Calculated band gap, density and mean nearest-neighbour distance of 13 crystals that contain tin are collected in the table. All values were obtained with PBE+D3 in Quantum ESPRESSO.

| crystal | structure | band gap (eV) | density (g/cm³) | mean nearest-neighbour distance (Å) |
|---|---|---|---|---|
| Mg2Sn | antifluorite | 0.00 | 3.6 | 2.9201 |
| Cs2Sn2Br3Cl3 | P-4m2 | 0.70 | 3.7 | 3.0790 |
| Mg4SiSnO8 | F-43m | 3.11 | 4.2 | 1.8815 |
| MgSnO2 | P4mm | 1.51 | 4.2 | 2.0611 |
| SnS2 | rutile | 0.00 | 4.2 | 2.5332 |
| SnS2 | CdI2 type | 1.34 | 4.3 | 2.5896 |
| Mg2SnO4 | spinel | 2.01 | 4.8 | 2.0178 |
| SnSe2 | rutile | 0.00 | 5.4 | 2.6922 |
| SnSe2 | CdI2 type | 0.49 | 5.8 | 2.7383 |
| SnO2 | CdI2 type | 1.92 | 6.0 | 2.1164 |
| CdSnO2 | P4mm | 0.62 | 6.3 | 2.2220 |
| Sn5C3 | P-43m | 0.00 | 6.3 | 2.3456 |
| SnO2 | rutile | 0.71 | 6.7 | 2.0851 |

In the series SnO2 (CdI2 type) 1.92 eV, SnS2 (CdI2 type) 1.34 eV, SnSe2 (CdI2 type) 0.49 eV, the band gap falls at each step down the group. A larger band gap is, in most cases, accompanied by a smaller mean nearest-neighbour distance. Compared with SnS2 (rutile), Cs2Sn2Br3Cl3 has a larger band gap (0.70 eV against 0.00 eV) but a larger mean nearest-neighbour distance (3.0790 Å against 2.5332 Å), contrary to the trend. SnS2 (CdI2 type) and CdSnO2 likewise do not follow the tendency. The band gap is larger for SnS2 (CdI2 type) (1.34 eV) than for CdSnO2 (0.62 eV), whereas the mean nearest-neighbour distance is larger for SnS2 (CdI2 type) (2.5896 Å) than for CdSnO2 (2.2220 Å). Averaged over the 6 crystals that contain oxygen, the band gap is 1.65 eV, against 0.36 eV for the other crystals. Although their band gap is almost equal, at 0.70 eV for Cs2Sn2Br3Cl3 and 0.71 eV for SnO2 (rutile), the two differ clearly in mean nearest-neighbour distance: 3.0790 Å against 2.0851 Å.

Compared with measurement, band gaps from PBE+D3 are usually too small.